# Computed shear modulus and transverse speed of sound for crystals of three elements

In this section I turn to 10 crystals of three elements. Their shear modulus and transverse speed of sound, as listed below, come from calculations with PBEsol that I carried out in the unnamed code.

```json
[
  {"crystal": "YMgAg (P-62m)", "shear modulus (GPa)": 17.03, "transverse speed of sound (km/s)": 1.774},
  {"crystal": "Sn4Se7S (R3m)", "shear modulus (GPa)": 21.79, "transverse speed of sound (km/s)": 1.967},
  {"crystal": "CaCuBi (half-Heusler)", "shear modulus (GPa)": 34.27, "transverse speed of sound (km/s)": 2.167},
  {"crystal": "MgZn4O5 (I-4m2)", "shear modulus (GPa)": 40.87, "transverse speed of sound (km/s)": 2.816},
  {"crystal": "ZnGeP2 (P-4m2)", "shear modulus (GPa)": 50.71, "transverse speed of sound (km/s)": 3.466},
  {"crystal": "NbAl5Ir2 (I4/mmm)", "shear modulus (GPa)": 104.19, "transverse speed of sound (km/s)": 3.484},
  {"crystal": "Ta5Mo3N8 (Amm2)", "shear modulus (GPa)": 188.79, "transverse speed of sound (km/s)": 3.775},
  {"crystal": "TeSeO6 (R-3)", "shear modulus (GPa)": 114.33, "transverse speed of sound (km/s)": 4.393},
  {"crystal": "InB2N3 (Cmc2_1)", "shear modulus (GPa)": 152.62, "transverse speed of sound (km/s)": 5.057},
  {"crystal": "ScAl3O6 (R3)", "shear modulus (GPa)": 119.70, "transverse speed of sound (km/s)": 5.476}
]
```

Looking down the table, I see that the crystals with a higher shear modulus mostly show a higher transverse speed of sound too. A counterexample: Ta5Mo3N8 (shear modulus 188.79 GPa, transverse speed of sound 3.775 km/s) and ScAl3O6 (shear modulus 119.70 GPa, transverse speed of sound 5.476 km/s). The shear modulus of Ta5Mo3N8 is higher, yet its transverse speed of sound is lower. The mean transverse speed of sound is 4.228 km/s for the 3 crystals that contain oxygen and 3.099 km/s for all the others.